The values of change in volume per atom and distance to the site's neighbours below were calculated, not measured. They cover 14 point defects in crystals that contain iron and were obtained with EAM in LAMMPS.

| crystal | crystal structure | defect | change in volume (%) | mean distance to neighbours (Å) |
|---|---|---|---|---|
| FeCoNiPd | Pmmm | 25% Ag | 2.9 | 2.6650 |
| FeCo3Pd2 | P3m1 | 25% Cu | 0.2 | 2.6639 |
| Fe | fcc | Ag-doped, cell of 27 atoms | 2.3 | 2.6372 |
| Fe3Co2Ni | P4/mmm | 8.33% Pt | -0.4 | 2.6342 |
| FePd | R-3m | 25% Ni | -3.2 | 2.6291 |
| FeNi | P4mm | 12.5% Al | 2.7 | 2.6008 |
| FeNi2Pt | Cmmm | 12.5% Pd | 3.0 | 2.5991 |
| Fe3Ni13 | P-6m2 | Au-doped, cell of 48 atoms | 1.0 | 2.5520 |
| FeNi3 | I4/mmm | Mo-doped, cell of 32 atoms | 0.9 | 2.5441 |
| Fe3Co | P4/mmm | 25% Pd | 1.6 | 2.5270 |
| FeNi6Pt | P4/mmm | Co-doped, cell of 32 atoms | -0.5 | 2.4986 |
| Fe7Co | Im-3m | Pt-doped, cell of 32 atoms | -0.3 | 2.4894 |
| ZrFe2 | cubic Laves | Mo-doped, cell of 24 atoms | 2.0 | 2.4863 |
| FeCo | CsCl type | 25% Pd | 3.9 | 2.4856 |

In these data, the change in volume per atom does not follow the distance to the site's neighbours in any clear way.